## Crystals of space group Cm: mean nearest-neighbour distance, formation energy and density

Calculations with PBE in CP2K supplied the mean nearest-neighbour distance, formation energy and density for the 8 crystals of space group Cm listed here. The column for mean atomic mass stands apart from the others, since it is obtained from the formula alone.

| crystal | mean nearest-neighbour distance (Å) | formation energy (eV/atom) | mean atomic mass (u) | density (g/cm³) |
|---|---|---|---|---|
| MgZnSe2 | 2.5235 | -0.942 | 62 | 4.0 |
| Si6GeSn2C3 | 2.0846 | 0.382 | 43 | 4.0 |
| Ga2B3P2N3 | 1.7352 | -0.325 | 28 | 4.3 |
| Al2GaSb3As4P2 | 2.5154 | -0.130 | 71 | 4.7 |
| Ga2B3As2N3 | 1.7528 | -0.126 | 36 | 5.3 |
| Ga2B3Sb2N3 | 1.7644 | 0.062 | 46 | 5.5 |
| HfTiW2N4O4 | 1.9019 | -1.716 | 60 | 7.4 |
| TaW3CN3 | 1.9776 | -0.172 | 98 | 13.2 |

Crystals with a larger mean nearest-neighbour distance tend, on the whole, to have a higher mean atomic mass as well. The trend fails for MgZnSe2 against TaW3CN3: MgZnSe2 leads in mean nearest-neighbour distance (2.5235 Å against 1.9776 Å), but its mean atomic mass is lower (62 u against 98 u). One more counterexample is found in Si6GeSn2C3 and HfTiW2N4O4. Even though Si6GeSn2C3 has the larger mean nearest-neighbour distance of the two (2.0846 Å versus 1.9019 Å), the mean atomic mass of Si6GeSn2C3 is lower, at 43 u compared with 60 u.

Volumes obtained with PBE tend to be a little larger than measured ones, so the corresponding densities are somewhat low.